The table below lists the work function, surface energy and density of states near the Fermi level of 10 films with (100) faces. All values were calculated with PBE in GPAW.

```
crystal	crystal structure	film	work function (eV)	surface energy (J/m²)	DOS within 0.2 eV of the Fermi level (states/eV per atom)
Sr2CuO3(100)	Immm	7.1 Å	2.58	1.17	0.26
WMoSi4(100)	C2/m	15.8 Å	4.48	2.39	0.31
YTaGa6(100)	I4mm	10.0 Å	3.94	1.03	0.44
Y2AlGe2Sn(100)	C2/m	20.8 Å	2.99	1.05	0.44
ZnNiSn8(100)	C222	12.9 Å	4.12	0.51	0.51
GaBi(100)	P4/nmm	7.0 Å	4.26	0.41	0.56
LuNi2B2C(100)	I4/mmm	8.7 Å	4.29	2.26	0.57
GaIn5Pt3(100)	I-4m2	4.5 Å	4.30	0.76	0.62
Ni2Ge(100)	Pnma	10.3 Å	4.63	1.24	0.63
TiPtSiGe(100)	Pmn2_1	5.4 Å	4.51	1.51	0.67
```

Looking down the table, you will see that a larger work function mostly comes with a higher density of states near the Fermi level, although not in every case. The trend does not hold for ZnNiSn8(100) compared with WMoSi4(100). Although ZnNiSn8(100) has the higher density of states near the Fermi level, 0.51 states/eV per atom against 0.31 states/eV per atom, its work function of 4.12 eV is smaller than the 4.48 eV of WMoSi4(100).